For 10 crystals of space group Amm2 we collect here the minimum direct gap and density, obtained from calculations with r2SCAN in VASP.

```
crystal	minimum direct gap (eV)	density (g/cm³)
KLaHf2O6	4.3	7.63
Ti2SnPbO6	1.9	6.79
MgZnSn4O10	2.2	5.75
SnPbO3	3.0	8.98
MgZn2CdO4	1.2	5.10
ZrPN3	1.0	3.76
Ga2In6Te7S	0.2	5.81
Al4Sb3As	0.8	4.09
Zn2Cd2TeSeS2	1.1	5.12
Cd2Pb2TeSeS2	1.2	5.96
```

In this set, no crystal exceeds SnPbO3 in density (8.98 g/cm³), and none falls below ZrPN3 (3.76 g/cm³). On the whole, the density is higher in crystals whose minimum direct gap is larger, although not in every case. Compare MgZn2CdO4 with Ga2In6Te7S. Although MgZn2CdO4 has the larger minimum direct gap (1.2 eV versus 0.2 eV), its density of 5.10 g/cm³ is lower than that of Ga2In6Te7S, which is 5.81 g/cm³. Likewise, MgZnSn4O10 and Cd2Pb2TeSeS2 do not follow the general pattern: the minimum direct gap is larger for MgZnSn4O10 (2.2 eV) than for Cd2Pb2TeSeS2 (1.2 eV), while the density is lower for MgZnSn4O10 (5.75 g/cm³) than for Cd2Pb2TeSeS2 (5.96 g/cm³). The 3 crystals that contain lead have a mean density of 7.24 g/cm³, the others one of 5.32 g/cm³.